Germanium-doped crystals: gap between filled and empty levels and maximum atomic spin moment

For 10 germanium-doped crystals, gap between filled and empty levels and maximum atomic spin moment were calculated with PBE using CP2K 2026.2. The results are given below. All structures were first relaxed with PBEsol and then used as input.

| crystal | crystal structure | defect | gap between filled and empty levels (eV) | max. spin moment of an atom (μB) |
|---|---|---|---|---|
| Al2O3 | R-3c | Ge-doped, cell of 40 atoms | 0.43 | 0.69 |
| ScBO3 | R-3c | Ge-doped, cell of 40 atoms | 0.73 | 0.61 |
| Li2PNO2 | Cmc2_1 | Ge-doped, cell of 36 atoms | 0.00 | 0.39 |
| SbO2 | C2/c | Ge-doped, cell of 36 atoms | 0.94 | 0.65 |
| NiSb2O4 | P4_2/mbc | Ge-doped, cell of 28 atoms | 0.00 | 1.40 |
| K4HgAsP | R3m | Ge-doped, cell of 28 atoms | 0.00 | 0.72 |
| CsRbLiInCl6 | F-43m | Ge-doped, cell of 40 atoms | 0.24 | 0.33 |
| TaGaCd2P4 | Pmm2 | Ge-doped, cell of 32 atoms | 0.00 | 0.28 |
| Sc2Al3InN6 | P31m | Ge-doped, cell of 36 atoms | 0.00 | 0.53 |
| YScAl4N6 | Cm | Ge-doped, cell of 36 atoms | 0.38 | 0.58 |

Of all entries, Ge-doped NiSb2O4 shows the largest maximum atomic spin moment (1.40 μB) and Ge-doped TaGaCd2P4 the smallest (0.28 μB). Maximum atomic spin moment and gap between filled and empty levels show no consistent connection in these data.